**Minimum optical phonon frequency and elastic constant C13 for a set of crystals of space group P4/mmm that contain oxygen**

For 17 crystals of space group P4/mmm that contain oxygen we calculated the minimum optical phonon frequency and elastic constant C13 with SevenNet-l3i5, running SevenNet 0.13.0, and the results are summarised below.

```
crystal     min. optical phonon at Γ (cm⁻¹)  C13 (GPa)
TiZn2SiO6                           -325.22     140.52
La2TiNiO6                           -102.64     128.75
NaLaZr2O6                           -113.67     100.57
BaSrTa2O6                             60.79      99.85
Sr2MnAlO6                            109.05      93.87
Ba2HfVO6                            -174.76      91.74
ZrSn2PbO6                           -223.16      84.54
BaCaFe2O6                            -70.62      82.30
Ba2HfMnO6                           -166.74      81.96
Ba2ZrSnO6                             79.42      81.33
Sr2CaSn3O9                          -128.10      75.88
Sr2AlBiO6                            -81.90      59.38
Sr2YNbO6                            -289.37      52.16
LaTa2TlO7                            -38.50      49.52
ZnCuO2                              -265.56      26.83
LiInO                                126.96      25.66
DyBi2O4F                             -64.44      25.16
```

TiZn2SiO6 has the highest elastic constant C13 in the table (140.52 GPa), and DyBi2O4F the lowest elastic constant C13 (25.16 GPa). The minimum optical phonon frequency and the elastic constant C13 do not appear to be related here in any clear way.

Any imaginary phonon frequency is listed here as a negative number, and its presence means that this form of the structure is not stable.